### Results for crystals that contain sulfur: band gaps

Runs with HSE06@PBE in GPAW 26.7.0 give the band gaps of 18 crystals that contain sulfur shown below. All structures were relaxed with PBE before these calculations. The atomic mass column needs no calculation. Each value derives from the formula.

| crystal | band gap (eV) | mean atomic mass (u) |
|---|---|---|
| Mg6Te3Se2S (Cm) | 2.599 | 59.9 |
| MgZn2TeS2 (Imm2) | 1.830 | 57.8 |
| Pt2Sn2SeS7 (Cm) | 1.572 | 77.6 |
| Mg2Hg4SeS5 (P3m1) | 0.956 | 90.9 |
| WSBr (F-43m) | 1.781 | 98.6 |
| MgZnCd2Se2S2 (Fmm2) | 2.110 | 67.1 |
| Pb2TeS (R-3m) | 0.952 | 143.5 |
| BiSbS3 (Cc) | 2.023 | 85.4 |
| Li3PSe2S2 (Fmm2) | 3.278 | 34.2 |
| Cd6Te3Se2S (Cm) | 0.957 | 103.9 |
| Cd3Pb3Te3Se2S (Cm) | 0.585 | 127.6 |
| AlInHgSe2S2 (C2) | 2.073 | 80.6 |
| Zn4TeSeS2 (Pm) | 1.706 | 66.5 |
| SrPbS2O8 (Pmc2_1) | 5.810 | 40.6 |
| InBiTeS2 (Imm2) | 1.813 | 103.1 |
| ZnIn2S4 (spinel) | 2.052 | 60.5 |
| BeS (wurtzite) | 4.671 | 20.5 |
| LuAl2GaS6 (R3) | 2.633 | 49.1 |

A larger band gap mostly comes with a lower mean atomic mass. Exceptions exist, among them MgZnCd2Se2S2 and MgZn2TeS2. The band gap of MgZnCd2Se2S2 is larger (2.110 eV versus 1.830 eV), while its mean atomic mass is higher (67.1 u versus 57.8 u). Averaged over the 3 crystals that contain cadmium, the band gap is 1.217 eV. The others average 2.383 eV.

Some of these crystals exist only on paper. Whether each can be made lies outside what these calculations show.